### Surface energy, work function and density of states near the Fermi level: results for films with (010) faces

This table covers 13 films with (010) faces. Listed are surface energy, work function and density of states near the Fermi level, calculated at the PBE level with Quantum ESPRESSO 7.5.

```
crystal,crystal structure,film,surface energy (J/m²),work function (eV),DOS within 0.2 eV of the Fermi level (states/eV per atom)
FeCoB2(010),P2_1/m,6.0 Å,3.03,5.05,0.67
TiNbMo2(010),Imm2,6.7 Å,2.48,4.52,1.37
NiPdSiGe(010),Pmn2_1,5.7 Å,1.22,4.69,0.56
Hf2TiN3(010),Immm,8.9 Å,1.45,2.33,0.51
NbWMoC3(010),Amm2,7.4 Å,3.04,4.20,0.52
CuAgS2(010),P2_1/c,9.5 Å,0.76,5.52,0.68
Al2CoNi2(010),Imm2,3.5 Å,1.90,4.47,1.14
TaNbVC3(010),Imm2,4.4 Å,1.52,3.50,0.45
HfNbC2(010),Pmmn,9.1 Å,1.45,3.68,0.23
Ti5C2N3(010),Immm,8.5 Å,1.33,3.33,0.30
CrFeTe2(010),Imm2,5.7 Å,0.67,4.64,0.68
SrPb(010),Cmcm,6.2 Å,0.31,2.33,0.43
CoAuSe4(010),P2_1/c,9.0 Å,0.31,5.07,0.63
```

Averaged over the 3 crystals that contain cobalt, work function is 4.86 eV. Over the other crystals it is 3.87 eV. In most pairs of crystals, the one with the larger work function also has the higher density of states near the Fermi level. The tendency does not hold for CoAuSe4(010) and TiNbMo2(010). With work function values of 5.07 eV and 4.52 eV, the density of states near the Fermi level of CoAuSe4(010) is lower: 0.63 states/eV per atom against 1.37 states/eV per atom.